Calculated mean nearest-neighbour distance, Poisson's ratio and formation energy of crystals of three elements

For 15 crystals of three elements, the mean nearest-neighbour distance, Poisson's ratio and formation energy were obtained from PET-MAD-S 1.6 calculations in UPET 0.3.1 and are collected in the following table.

```
crystal    structure  mean nearest-neighbour distance (Å)  Poisson's ratio  formation energy (eV/atom)
Mo2Si3Ge        P4mm                               2.5765           0.1425                      -0.356
In3B5As8          Pm                               2.1260           0.1626                       0.172
Sc3PbC         Pm-3m                               2.4620           0.1969                      -0.841
Cs3RbAu4       Im-3m                               3.6515           0.2404                      -0.324
K4SbP2          Cmcm                               3.0238           0.2573                      -0.503
Si5Ge6Sn3        R3m                               2.4572           0.2667                       0.085
Ta3NbC4         Cmmm                               2.2241           0.2681                      -0.728
Cd6Te5Se        Cmmm                               2.9548           0.2801                      -0.447
LiAlF4         P-43m                               1.7215           0.2897                      -3.529
Li6Mg5Al        P3m1                               2.8783           0.2927                      -0.057
LiIn2Rh      Heusler                               2.7964           0.3196                      -0.507
In4P3N         P-43m                               2.3535           0.3317                      -0.213
AuPdSn8         P2/c                               2.8297           0.3457                      -0.058
LaSiGe          P2/c                               2.6589           0.3600                      -0.712
Ag3SbTe4        C2/m                               2.8681           0.3677                      -0.066
```

The Poisson's ratio ranges from 0.1425 for Mo2Si3Ge to 0.3677 for Ag3SbTe4. For the crystals in the table, the Poisson's ratio gives no clear indication of the mean nearest-neighbour distance. Nearly the same Poisson's ratio is calculated for LiAlF4 (0.2897) and Li6Mg5Al (0.2927), while the values of the mean nearest-neighbour distance, 1.7215 Å and 2.8783 Å, are clearly different.